### Calculated surface energy, work function and density of states near the Fermi level of films that contain titanium

Below are calculated values of the surface energy, work function and density of states near the Fermi level for 10 films that contain titanium. The method is PBEsol, and the program is Quantum ESPRESSO.

| crystal | crystal structure | film | surface energy (J/m²) | work function (eV) | DOS within 0.2 eV of the Fermi level (states/eV per atom) |
|---|---|---|---|---|---|
| TiAu2(001) | I4/mmm | 4.2 Å | 1.736 | 5.12 | 1.3 |
| Ti2N(100) | rutile | 7.4 Å | 3.045 | 3.35 | 1.2 |
| TiSi2(100) | Fddd | 3.6 Å | 2.194 | 3.96 | 0.6 |
| Ti2CoCuSb2(11-20) | R3m | 4.2 Å | 1.339 | 4.34 | 1.5 |
| Ti2NbN3(10-10) | P-3m1 | 5.2 Å | 2.810 | 4.14 | 0.6 |
| HfTiNbN3(110) | I4mm | 6.6 Å | 1.575 | 2.73 | 0.5 |
| Zr2Ti2CN3(11-20) | R3m | 4.7 Å | 3.137 | 3.27 | 0.4 |
| HfTi2N2O(110) | I4mm | 6.5 Å | 1.412 | 2.39 | 0.5 |
| TiAl3NiPt(010) | Amm2 | 7.8 Å | 1.863 | 4.46 | 0.6 |
| TiNi(010) | P2_1/m | 8.0 Å | 2.408 | 4.34 | 1.1 |

Of all crystals in the table, Ti2CoCuSb2(11-20) has the highest density of states near the Fermi level, at 1.5 states/eV per atom. The lowest density of states near the Fermi level belongs to Zr2Ti2CN3(11-20), at 0.4 states/eV per atom. Most crystals with a higher density of states near the Fermi level also have a larger work function. The rule is not strict. Ti2N(100) does not fit the pattern when set beside TiAl3NiPt(010). Its density of states near the Fermi level is higher (1.2 states/eV per atom against 0.6 states/eV per atom). Its work function is smaller (3.35 eV against 4.46 eV). Among the crystals, 5 contain nitrogen. Their mean density of states near the Fermi level is 0.6 states/eV per atom, against 1.0 states/eV per atom for the rest.